Mean nearest-neighbour distance, minimum optical phonon frequency and maximum zone-centre phonon frequency without LO shift of crystals of space group Pm-3m

Given below are mean nearest-neighbour distance, minimum optical phonon frequency and maximum zone-centre phonon frequency without LO shift of 9 crystals of space group Pm-3m, as calculated with SevenNet-0 using SevenNet 0.13.0. The mean atomic mass is given by the chemical formula alone and was not calculated.

| crystal | mean nearest-neighbour distance (Å) | min. optical phonon at Γ (cm⁻¹) | mean atomic mass (u) | max. phonon at Γ, no LO shift (cm⁻¹) |
|---|---|---|---|---|
| Hf3AlC | 2.430 | 70.1 | 114.9 | 391 |
| Ba3GeO | 2.963 | 28.1 | 100.1 | 203 |
| CoMo15 | 2.705 | −67.2 | 93.6 | 199 |
| Zr3InN4 | 2.314 | 78.9 | 55.6 | 389 |
| NiPd3Si8 | 2.400 | −31.9 | 50.2 | 340 |
| Ca3AsN | 2.579 | 78.9 | 41.8 | 314 |
| Mg3CdO4 | 2.224 | 122.8 | 31.2 | 523 |
| Ti4C3N | 2.155 | 209.0 | 30.2 | 622 |
| Li3ClO | 2.113 | 86.5 | 14.5 | 529 |

The largest mean nearest-neighbour distance is found for Ba3GeO (2.963 Å), the smallest for Li3ClO (2.113 Å). A tendency is seen: as the maximum zone-centre phonon frequency without LO shift rises, the mean nearest-neighbour distance mostly falls. Against this trend, the mean nearest-neighbour distance of Hf3AlC (2.430 Å) is larger than that of Zr3InN4 (2.314 Å), even though the maximum zone-centre phonon frequency without LO shift of Hf3AlC (391 cm⁻¹) is higher than that of Zr3InN4 (389 cm⁻¹). Imaginary phonon frequencies are entered as negative numbers. Where one appears, the structure is not stable in this form.